### Mean nearest-neighbour distance, effective electron mass and minimum direct gap computed for crystals of four elements

This file covers 9 crystals of four elements. Their mean nearest-neighbour distance, effective electron mass and minimum direct gap are results of calculations with PBEsol in VASP, not measured values.

| crystal | structure | mean nearest-neighbour distance (Å) | electron mass (mₑ) | minimum direct gap (eV) |
|---|---|---|---|---|
| TaInSi2O8 | I-4m2 | 1.712 | 1.374 | 3.98 |
| Zr2HfSiO8 | C222 | 1.913 | 0.866 | 3.44 |
| NaYCo4O8 | F-43m | 1.941 | 0.992 | 0.90 |
| CoCuSeO | R3m | 1.977 | 0.470 | 0.51 |
| SiGe2Sn3N8 | C2/m | 1.986 | 0.155 | 1.07 |
| ScAl2InN4 | Imma | 2.120 | 0.309 | 1.85 |
| Li2AlGaSe4 | I-4 | 2.432 | 0.257 | 2.50 |
| YNbNi2Sn2 | R3m | 2.541 | 0.511 | 0.78 |
| Zn3Cd2HgTe6 | P3m1 | 2.699 | 0.044 | 0.34 |

The mean nearest-neighbour distance and the effective electron mass broadly move in opposite directions: where the mean nearest-neighbour distance is larger, the effective electron mass is usually smaller. YNbNi2Sn2 and SiGe2Sn3N8 run against the tendency: with a mean nearest-neighbour distance of 2.541 Å against 1.986 Å, YNbNi2Sn2 has the larger mean nearest-neighbour distance, whereas its effective electron mass, 0.511 mₑ against 0.155 mₑ, is larger. Zn3Cd2HgTe6 shows the largest mean nearest-neighbour distance in the set, 2.699 Å, while TaInSi2O8 shows the smallest, 1.712 Å.